Calculations with r2SCAN, performed in VASP 6.6.1, provide the band gap on the k-point mesh and maximum atomic spin moment of the 12 crystals of three elements gathered in the following table. Before these calculations, the crystal structures had been relaxed with PBE+U. Zero stands for any gap under 0.1 eV. The mean atomic mass listed in the table follows from the formula alone and was not computed.

| crystal | structure | gap on the k-point mesh (eV) | mean atomic mass (u) | max. spin moment of an atom (μB) |
|---|---|---|---|---|
| InCoO2 | P4_12_12 | 0.00 | 51.4 | 2.56 |
| NaMn7O12 | Im-3 | 0.00 | 30.0 | 3.84 |
| MnSb2O5 | Cmc2_1 | 0.00 | 47.3 | 4.41 |
| CoHg2F6 | Pnnm | 0.00 | 63.8 | 2.78 |
| Ba5V5O14 | P-3m1 | 0.43 | 48.6 | 2.22 |
| NiTeO4 | P2_1/c | 0.76 | 41.7 | 1.68 |
| KFe11O17 | R3m | 1.13 | 31.9 | 4.09 |
| VCrO4 | Cmcm | 1.45 | 27.8 | 2.85 |
| Y4CoO7 | P-1 | 1.46 | 43.9 | 2.52 |
| Co2SiO4 | P2_1/c | 1.50 | 30.0 | 2.71 |
| Ni3SiO5 | P4/nmm | 1.86 | 31.6 | 1.69 |
| NaVO3 | C2/c | 3.34 | 24.4 | 0.00 |

- The band gap on the k-point mesh and the mean atomic mass broadly move in opposite directions: where the band gap on the k-point mesh is larger, the mean atomic mass is usually lower.
- Among the departures from this tendency is Y4CoO7. Its band gap on the k-point mesh of 1.46 eV exceeds the 0.00 eV of NaMn7O12, whereas its mean atomic mass (43.9 u) is higher than the 30.0 u found for NaMn7O12.
- The mean band gap on the k-point mesh is 1.74 eV among the 3 crystals that contain vanadium and 0.75 eV among the remaining ones.
- The crystals VCrO4 and Y4CoO7 have nearly the same band gap on the k-point mesh, 1.45 eV and 1.46 eV, yet their mean atomic masses differ clearly, at 27.8 u and 43.9 u.